For 14 crystals that contain oxygen we collect here the band gap and density, obtained from calculations with r2SCAN in VASP 6.6.1.

| crystal | structure | band gap (eV) | density (g/cm³) |
|---|---|---|---|
| TiSiO4 | P-6m2 | 4.4 | 1.890 |
| HfCdO3 | R-3 | 3.6 | 8.576 |
| HfPbO3 | P6_3/mmc | 3.5 | 9.916 |
| PaYO4 | I4_1/amd | 3.2 | 8.260 |
| TaVO5 | Pnma | 2.5 | 4.477 |
| Ba2NbAlO6 | P4/mmm | 0.7 | 6.336 |
| GaCuSiO4 | C2/m | 0.3 | 5.249 |
| NbInAg2O5 | P4mm | 0.2 | 6.437 |
| Sr2FePbO6 | I4/m | 0.0 | 6.750 |
| In3Cu5O4 | Cm | 0.0 | 6.348 |
| FeO | rock salt | 0.0 | 6.152 |
| Ba2FeMoO6 | Fm-3m | 0.0 | 6.604 |
| BaTaPO2 | P4/mmm | 0.0 | 7.360 |
| Sr2HfTaO6 | I4/m | 0.0 | 7.837 |

Knowing the band gap of a crystal here tells us little about its density, since the two do not appear to be related in any clear way.